### Computed minimum direct gap and ionisation energy of films with (010) faces

Listed here are 17 films with (010) faces with their minimum direct gap and ionisation energy. These are calculated values, obtained with PBEsol in GPAW 26.7.0, not measurements.

```
crystal	crystal structure	film	minimum direct gap (eV)	ionisation energy (eV)
SiO2(010)	Pna2_1	10.6 Å	3.84	8.031
CaF2(010)	Pnma	7.1 Å	6.67	7.874
TaVCdO6(010)	Cm	5.5 Å	1.99	7.281
ScTaO4(010)	P2/c	11.4 Å	4.01	7.035
Li2AgCl3(010)	Immm	5.2 Å	3.18	5.984
Sn2S3(010)	Pnma	7.6 Å	1.67	5.799
Ta2O5(010)	–	13 Å, O at the surface	1.93	5.640
Bi2Se3(010)	Pnma	8.2 Å	1.26	5.501
Ga3InP4(010)	Cm	5.9 Å	0.60	5.337
Ti2N2O(010)	Cmc2_1	12.0 Å	2.06	4.635
CdAs(010)	–	8 Å, As at the surface	0.73	4.628
Si2Ge(010)	C2/m	7.8 Å, H-capped	1.08	4.623
SiSn(010)	Cm	6.3 Å, H-capped	1.27	4.574
SiGe(010)	Imm2	7.9 Å, H-capped	1.04	4.531
ScAlN2(010)	Pmmn	8.7 Å	1.04	4.028
RbTlTe(010)	Pnma	7.7 Å	1.06	3.869
Y4InN5(010)	Immm	4.8 Å	1.14	3.421
```

- The minimum direct gap ranges from 0.60 eV for Ga3InP4(010) to 6.67 eV for CaF2(010).
- As a rule, crystals with a higher ionisation energy also have a larger minimum direct gap, though the tendency is not strict.
- One exception is Ga3InP4(010). Its ionisation energy is higher than that of Y4InN5(010) (5.337 eV against 3.421 eV), yet its minimum direct gap is smaller (0.60 eV against 1.14 eV).
- A similar ionisation energy does not guarantee a similar minimum direct gap. For SiO2(010) and CaF2(010) the ionisation energy is 8.031 eV and 7.874 eV, while the minimum direct gap is 3.84 eV and 6.67 eV.